Calculations with rev-vdW-DF2 in CP2K provide the volume per atom and density of 12 crystals that contain nitrogen, which are set out in the table below.

| crystal | structure | volume per atom (Å³) | density (g/cm³) |
|---|---|---|---|
| Ti2CN | R-3m | 9.761 | 5.2 |
| AlN | wurtzite | 10.589 | 3.2 |
| NbN | NiAs type | 10.973 | 8.1 |
| ScN | rock salt | 11.359 | 4.3 |
| TiAlN2 | R3m | 11.386 | 3.8 |
| YIn2N3 | Immm | 13.617 | 7.3 |
| Nb3AlGa2N8 | Pm | 13.938 | 4.7 |
| SrZn2N2 | P2/m | 15.021 | 5.4 |
| ZrHf3N2 | Amm2 | 15.514 | 11.7 |
| AlIn4AsN4 | Imm2 | 16.980 | 6.0 |
| Al3InSb3N | R3m | 25.270 | 4.7 |
| Sr2N | R-3m | 29.564 | 3.5 |

No clear relation between the density and the volume per atom emerges from these results. For any crystal, the mean atomic mass divided by the volume per atom gives the density. Expressing the mass in u and the volume in Å³, a factor of 1.6605 converts this ratio to g/cm³.